# Crystals of space group Pnma and their band gaps

The table holds 11 crystals of space group Pnma. It lists their band gaps. VASP 6.6.1 was used to compute these with rSCAN. All structures had been relaxed with PBE before this step. Mean atomic mass is taken from the formula. It is not part of the computed results.

| crystal | band gap (eV) | mean atomic mass (u) |
|---|---|---|
| Al2SiO5 | 5.641 | 20.26 |
| KSrVO4 | 4.104 | 34.52 |
| Ga2SiO5 | 3.799 | 30.94 |
| In2SiO5 | 2.643 | 42.21 |
| SrSnO3 | 2.243 | 50.87 |
| BaSi2 | 0.975 | 64.50 |
| HfPdSi | 0.000 | 104.33 |
| HfPtSi | 0.000 | 133.89 |
| ZrAs2 | 0.000 | 80.36 |
| PtSi | 0.000 | 111.58 |
| TiCoSi | 0.000 | 44.96 |

In the series Al2SiO5 5.641 eV, Ga2SiO5 3.799 eV, In2SiO5 2.643 eV, one element moves down its group. The band gap decreases every time. The mean atomic mass mostly falls as the band gap grows. A few crystals may break this pattern. Compare BaSi2 with TiCoSi. The band gap is larger for BaSi2, at 0.975 eV against 0.000 eV. The mean atomic mass of BaSi2, 64.50 u, is nevertheless higher than that of TiCoSi, 44.96 u. 5 crystals contain oxygen. Their mean band gap is 3.686 eV. The mean for the others is 0.163 eV.